Computed density, volume per atom and band gap of selected crystals that contain lanthanum

We computed the density, volume per atom and band gap of 10 crystals that contain lanthanum with r2SCAN+rVV10 in the unnamed code. The values are listed below. The column with the mean atomic mass contains no calculated values. These follow from the formula of each crystal.

```
crystal     structure  mean atomic mass (u)  density (g/cm³)  volume per atom (Å³)  band gap (eV)
La2BeSb2S       P-6m2                 93.74              4.5                34.268            0.4
SrLaTi2O6       I-42m                 41.83              5.8                11.944            0.0
LaZnPO         P4/nmm                 62.82              5.8                17.874            0.9
LaZnSbS        P4/nmm                 89.53              6.0                24.984            0.0
SrLaZr2O6       I-42m                 50.50              6.1                13.839            0.0
Ba2LaRuO6         P-1                 61.06              6.5                15.523            1.0
La2MnZnO6         R-3                 49.41              7.0                11.665            2.4
LaScFeBiO6         R3                 54.47              7.1                12.757            1.8
LaNbAlPbO6      F-43m                 56.20              7.8                11.989            0.0
LaIr3Si2       P6/mmm                128.62             12.8                16.663            0.0
```

In most cases, a higher mean atomic mass goes together with a larger volume per atom. LaNbAlPbO6 is an exception to this trend: its mean atomic mass is higher than that of SrLaZr2O6 (56.20 u against 50.50 u), yet its volume per atom is smaller (11.989 Å³ against 13.839 Å³). The tendency is broken again by LaIr3Si2 and LaZnSbS. For LaIr3Si2 we find a higher mean atomic mass than for LaZnSbS, namely 128.62 u against 89.53 u, and yet a volume per atom of 16.663 Å³, which is smaller than the 24.984 Å³ found for LaZnSbS.